## Calculated mean nearest-neighbour distance and surface energy of films with (100) faces

Using UPET, the mean nearest-neighbour distance and surface energy of 14 films with (100) faces were calculated with PET-OMat-S. The results are set out in the table below.

\begin{tabular}{lrrrr}
\hline
crystal & crystal structure & film & mean nearest-neighbour distance (Å) & surface energy (J/m²) \\
\hline
HfSi(100) & Pnma & 3.4 Å & 2.550 & 2.253 \\
Fe2Co5(100) & C2/m & 12.2 Å & 2.426 & 2.360 \\
ScIn2N3(100) & Cmc2\_1 & 5.3 Å & 2.089 & 1.357 \\
CaCoNiP2(100) & I-4m2 & 7.7 Å & 2.303 & 1.069 \\
Ti2Mo2CN(100) & I-4m2 & 6.3 Å & 2.015 & 1.830 \\
Ru2SiGe(100) & P2\_1 & 4.8 Å & 2.455 & 1.719 \\
CoMoGe2(100) & P2\_1 & 4.8 Å & 2.431 & 1.174 \\
Ti2Si3Ge(100) & C2 & 8.4 Å & 2.564 & 1.623 \\
VO2(100) & P4\_2/mnm & 6.9 Å & 1.865 & 1.042 \\
LiFeAs(100) & P4/nmm & 7.6 Å & 2.436 & 1.064 \\
In3Sb2As(100) & I-4m2 & 4.6 Å & 2.741 & 0.315 \\
TaWN2(100) & Imm2 & 8.8 Å & 2.136 & 2.148 \\
ZnSiN2(100) & Pna2\_1 & 7.9 Å & 1.756 & 1.816 \\
GaPt2Sb(100) & Pmn2\_1 & 7.6 Å & 2.537 & 0.848 \\
\hline
\end{tabular}

Knowing the surface energy of a crystal in this table tells us little about its mean nearest-neighbour distance.